## Crystals of space group P-62m: Debye temperature, elastic constant C13 and elastic constant C44

I ran MACE-MPA-0 calculations in MACE for 11 crystals of space group P-62m. The table gives the resulting Debye temperature, elastic constant C13 and elastic constant C44 for each of them.

| crystal | elastic Debye temperature (K) | C13 (GPa) | C44 (GPa) |
|---|---|---|---|
| LaRhSb | 217 | 72.30 | 34.74 |
| VFeB | 681 | 155.87 | 159.41 |
| Ti3Ni3Si2Ge | 477 | 131.76 | 112.77 |
| Pt6SiGe2 | 194 | 174.75 | 42.53 |
| ThZnIr | 210 | 103.51 | 44.34 |
| Ni6SiGe2 | 410 | 155.44 | 91.76 |
| Sc10Si3Ge3 | 492 | 31.62 | 60.65 |
| Pd6SiGe2 | 306 | 140.06 | 73.78 |
| Ni2As | 211 | 139.71 | 8.41 |
| Ti3Co3Si2Ge | 492 | 158.07 | 115.78 |
| Ta2WN3 | 344 | 255.38 | 89.72 |

No crystal in the table has a Debye temperature above that of VFeB (681 K) or below that of Pt6SiGe2 (194 K). I see a tendency for Debye temperature and elastic constant C44 to go up together, with some exceptions. Among the exceptions I count Sc10Si3Ge3 and Ni6SiGe2. Here the crystal with the higher Debye temperature, Sc10Si3Ge3 (492 K against 410 K), has the lower elastic constant C44 (60.65 GPa against 91.76 GPa). Moving one element down its group gives Ni6SiGe2 410 K, Pd6SiGe2 306 K, Pt6SiGe2 194 K. The Debye temperature decreases throughout.